Degree of spin polarisation near the Fermi level, density of states near the Fermi level and net spin moment per atom for crystals of space group P4/mmm that contain palladium

For each of 9 crystals of space group P4/mmm that contain palladium, the degree of spin polarisation near the Fermi level, density of states near the Fermi level and net spin moment per atom were calculated using PBE as implemented in CP2K 2026.2, and the results are collected in the following table.

```
crystal  degree of spin polarisation (%)  DOS within 0.2 eV of the Fermi level (states/eV per atom)  net moment per atom (μB)
Mn2CoPd                               53                                                      0.430                      2.28
FePd                                  59                                                      0.711                      1.68
Mn2PdPt                               36                                                      0.511                      2.25
FeAuPd6                               31                                                      0.968                      0.61
Mn2PdRh                               46                                                      0.521                      2.24
NiPd                                  78                                                      1.602                      0.55
MnFePd6                               12                                                      0.756                      1.11
InFePd6                               14                                                      0.735                      0.55
Mn2PdIr                               51                                                      0.658                      2.20
```

Crystals with a larger net spin moment per atom generally have a lower density of states near the Fermi level, although the trend is not without exceptions. FeAuPd6 and InFePd6 depart from this trend: FeAuPd6 has the larger net spin moment per atom (0.61 μB against 0.55 μB), yet its density of states near the Fermi level is higher (0.968 states/eV per atom against 0.735 states/eV per atom). The density of states near the Fermi level ranges from 0.430 states/eV per atom for Mn2CoPd to 1.602 states/eV per atom for NiPd.